The following table contains the Fermi velocity and shear modulus of 13 crystals of space group R-3m. None of the values are measured. They were obtained from calculations with PBEsol in VASP.

| crystal | mean Fermi velocity (×10⁵ m/s) | shear modulus (GPa) |
|---|---|---|
| InAuO2 | 1.92 | 34 |
| TlAgO2 | 2.33 | 19 |
| YZn | 3.40 | 24 |
| MnPt | 3.67 | 62 |
| ZrNbSi2 | 3.84 | 57 |
| TiAlC2 | 4.67 | 100 |
| ZrHf | 4.73 | 38 |
| YHg | 4.99 | 24 |
| Ir | 5.39 | 192 |
| Cd2TeS | 5.40 | 26 |
| ZnPbTe2 | 6.07 | 19 |
| HfNbB2 | 6.40 | 125 |
| BeAu | 9.16 | 30 |

A similar Fermi velocity does not guarantee a similar shear modulus. For Ir the two values are 5.39 ×10⁵ m/s and 192 GPa, and for Cd2TeS they are 5.40 ×10⁵ m/s and 26 GPa. Sorting the crystals by Fermi velocity reveals no consistent pattern in their shear modulus.